### Properties of crystals of three elements: elastic constant C11 and volume per atom

This table contains elastic constant C11 and volume per atom of 8 crystals of three elements, computed at the vdW-DF-C09 level with SIESTA 5.4.2.

| crystal | structure | C11 (GPa) | volume per atom (Å³) |
|---|---|---|---|
| ZrSnTe4 | P-3m1 | 70.4 | 30.67 |
| Sr3SiO | Pm-3m | 117.8 | 24.86 |
| ReSnS4 | P-6m2 | 156.3 | 19.37 |
| LiGaGe | half-Heusler | 92.5 | 18.09 |
| MgCdAg2 | Heusler | 96.7 | 18.03 |
| Sr2PbO4 | I4/mmm | 194.4 | 16.47 |
| GaBP2 | R3m | 209.2 | 16.03 |
| Al2PN | R3m | 181.0 | 15.29 |

ZrSnTe4 shows the largest volume per atom of the table and Al2PN the smallest. Crystals with a higher elastic constant C11 mostly have a smaller volume per atom. One exception is given by Sr3SiO and LiGaGe, with values of elastic constant C11 of 117.8 GPa and 92.5 GPa and values of volume per atom of 24.86 Å³ and 18.09 Å³. Here the crystal with the higher elastic constant C11, Sr3SiO, has the larger volume per atom.